Crystals of space group F-43m that contain oxygen and their density, band gap and lattice parameter a

Table entries give the density, band gap and lattice parameter a for 10 crystals of space group F-43m that contain oxygen. These values come from PBE calculations carried out in the unnamed plane-wave code.

```
crystal     density (g/cm³)  band gap (eV)   a (Å)
BaLiPrTeO6            6.508          0.000   8.037
NaSrLaTeO6            5.783          2.977   8.160
CsLiCrO4              3.051          2.860   8.228
BaSrZrSnO6            6.086          4.021   8.337
BaNaSnBiO6            6.582          0.000   8.384
LaAgPbTeO6            7.636          0.263   8.384
KSrLaTeO6             5.266          2.281   8.514
CsLiMoO4              3.218          4.391   8.521
CsLiWO4               4.117          4.477   8.552
Ag8S3O                5.457          1.061  10.588
```

Crystals with a larger band gap tend to have a lower density. The tendency does not hold for BaSrZrSnO6 and KSrLaTeO6. Of the two, BaSrZrSnO6 has the larger band gap, at 4.021 eV compared with 2.281 eV. Its density, however, is higher: 6.086 g/cm³ compared with 5.266 g/cm³.